**Computed substitution energy and gap between filled and empty levels of selenium-doped crystals that contain sulfur**

The table below lists the substitution energy and gap between filled and empty levels of 17 selenium-doped crystals that contain sulfur, all calculated with PBEsol in VASP.

```
crystal        crystal structure                             defect  substitution energy (eV)  gap between filled and empty levels (eV)
CdHgTeS                      R3m         Se-doped, cell of 28 atoms                    -0.419                                     0.000
Cd5Te4S                      R3m         Se-doped, cell of 30 atoms                    -0.365                                     0.245
Cs2S3                     Cmc2_1         Se-doped, cell of 30 atoms                     0.072                                     1.281
MgZn5Te3S3                  P3m1         Se-doped, cell of 36 atoms                     0.074                                     0.451
As2S3                          –  Se-doped, sheet, cell of 20 atoms                     0.144                                     2.103
Sr3Sc2Cu2S2O5             I4/mmm         Se-doped, cell of 28 atoms                     0.183                                     1.796
MnHg2S3                    I-4m2         Se-doped, cell of 24 atoms                     0.200                                     0.000
CuAgS                       Pnma         Se-doped, cell of 24 atoms                     0.232                                     0.356
CaPbS2                      R-3m         Se-doped, cell of 28 atoms                     0.233                                     1.582
Zn5TeS4                      R3m         Se-doped, cell of 30 atoms                     0.260                                     0.159
ZrHfSn2S8                   C2/m         Se-doped, cell of 24 atoms                     0.276                                     0.269
PdS                       P4_2/m         Se-doped, cell of 32 atoms                     0.294                                     0.000
RbYSO                       Pmm2         Se-doped, cell of 32 atoms                     0.362                                     1.291
MnS                         R-3m         Se-doped, cell of 28 atoms                     0.449                                     0.348
CaZrS3                      Pnma         Se-doped, cell of 40 atoms                     0.463                                     0.392
MgZn2S3                     P3m1         Se-doped, cell of 48 atoms                     0.567                                     2.191
Cu2ZnSnS4                  I-42m         Se-doped, cell of 32 atoms                     3.118                                     0.148
```

The substitution energy is highest for Se-doped Cu2ZnSnS4 and lowest for Se-doped CdHgTeS, with values of 3.118 eV and -0.419 eV respectively. In this set of crystals, the substitution energy shows no clear dependence on the gap between filled and empty levels. Of the crystals in the table, 3 contain copper. Their mean substitution energy is 1.178 eV, while that of the rest is 0.186 eV. Each defect is neutral, and its energy is stated for atoms exchanged with the pure elements.